The formation energy, maximum zone-centre phonon frequency without LO shift and minimum optical phonon frequency given here for 16 crystals of space group R-3m are results of r2SCAN calculations carried out with the unnamed plane-wave code.

```
crystal     formation energy (eV/atom)  max. phonon at Γ, no LO shift (cm⁻¹)  min. optical phonon at Γ (cm⁻¹)
SnPb                             0.132                                  72.0                             25.8
InCuSe2                         −0.384                                 171.1                             30.1
LiBiTe2                         −0.603                                 186.9                             41.2
Sn2Pb3S5                        −0.577                                 238.0                            −56.2
TiTaGe2                         −0.265                                 276.3                            138.0
Sn2SeS3                         −0.488                                 311.6                             59.7
MgAl                             0.054                                 315.0                            161.0
SrSi2                           −0.372                                 403.3                            129.2
CoNiS2                          −0.291                                 443.8                            119.5
Ta2Al3Co                        −0.421                                 557.4                            113.4
YSc4N5                          −2.114                                 646.8                            114.4
InCuO2                          −1.328                                 671.9                            127.5
Sc2AlIn2N5                      −1.051                                 682.8                             96.3
Sc4GaN5                         −1.776                                 683.1                             98.8
Sr3Bi2O8                        −1.893                                 731.6                           −123.1
Sr3Ta2O8                        −3.215                                 902.0                           −101.9
```

SnPb has the highest formation energy of the table, 0.132 eV/atom, and Sr3Ta2O8 the lowest, −3.215 eV/atom. Where the formation energy is higher, the maximum zone-centre phonon frequency without LO shift is usually lower. An exception is CoNiS2: its formation energy is higher than that of LiBiTe2 (−0.291 eV/atom against −0.603 eV/atom), yet its maximum zone-centre phonon frequency without LO shift is higher (443.8 cm⁻¹ against 186.9 cm⁻¹). The tendency is likewise not followed by MgAl when compared with InCuSe2. With 0.054 eV/atom against −0.384 eV/atom, the formation energy of MgAl is higher, while its maximum zone-centre phonon frequency without LO shift of 315.0 cm⁻¹ is higher than the maximum zone-centre phonon frequency without LO shift of 171.1 cm⁻¹ found for InCuSe2.

In the phonon table, imaginary frequencies are given with a negative sign. Their presence means that this form of the structure is not stable.